Mean nearest-neighbour distance, density of states near the Fermi level and work function in films with (001) faces, computed values

Calculated values only: mean nearest-neighbour distance, density of states near the Fermi level and work function of 12 films with (001) faces, obtained with VASP at the PBEsol level.

```
crystal       crystal structure                     film  mean nearest-neighbour distance (Å)  DOS within 0.2 eV of the Fermi level (states/eV per atom)  work function (eV)
NiRuMo(001)                C2/m                    6.0 Å                                 2.46                                                      1.222                4.95
NiSi(001)                     –   9 Å, Ni at the surface                                 2.31                                                      0.331                4.78
WSi2(001)                I4/mmm                   15.7 Å                                 2.57                                                      0.365                4.57
ScP(001)              rock salt                   15.8 Å                                 2.60                                                      0.135                4.53
Ta3Ag(001)                    –  13 Å, Ag at the surface                                 2.81                                                      0.916                4.45
NbGe2(001)               I4/mmm                    4.2 Å                                 2.61                                                      0.698                4.41
ScBi(001)             rock salt                   15.0 Å                                 2.93                                                      0.196                4.20
In(001)                  I4/mmm                   14.0 Å                                 3.21                                                      0.497                4.02
NbWMo(001)                    –  10 Å, Mo at the surface                                 2.70                                                      1.556                3.95
Ta(001)                     bcc                    4.9 Å                                 2.72                                                      0.799                3.82
ZrTi2N3(001)               Immm                   13.8 Å                                 2.10                                                      0.373                3.39
TiN(001)              rock salt                   12.6 Å                                 2.06                                                      0.352                2.97
```

Here the mean nearest-neighbour distance gives no useful hint about the density of states near the Fermi level. Similar mean nearest-neighbour distance, different density of states near the Fermi level: NbWMo(001) has 2.70 Å and 1.556 states/eV per atom, Ta(001) has 2.72 Å and 0.799 states/eV per atom.